**Crystals that contain phosphorus: transverse speed of sound, elastic constant C11 and elastic constant C44**

The table lists the transverse speed of sound, elastic constant C11 and elastic constant C44 of 7 crystals that contain phosphorus. All values were calculated with PBE in GPAW 26.7.0.

| crystal | structure | transverse speed of sound (km/s) | C11 (GPa) | C44 (GPa) |
|---|---|---|---|---|
| In2AsP | P3m1 | 2.341 | 93.60 | 23 |
| YPbPTe | P4/mmm | 2.294 | 112.71 | 19 |
| In3AsP2 | I-4m2 | 2.459 | 102.62 | 39 |
| Y4P2Se3 | P-43m | 1.322 | 63.21 | 3 |
| InBSbP | P3m1 | 2.965 | 135.60 | 33 |
| Al2InP3 | P3m1 | 3.563 | 135.54 | 36 |
| Al2PN | R3m | 4.626 | 184.35 | 52 |

Of all crystals listed, Al2PN has the highest transverse speed of sound (4.626 km/s). Y4P2Se3 has the lowest transverse speed of sound (1.322 km/s). Crystals with a higher elastic constant C44 tend to have a higher transverse speed of sound. The trend is not strict. In3AsP2 and InBSbP run against this trend. In3AsP2 has the higher elastic constant C44 (39 GPa against 33 GPa). Yet its transverse speed of sound is lower, at 2.459 km/s against 2.965 km/s.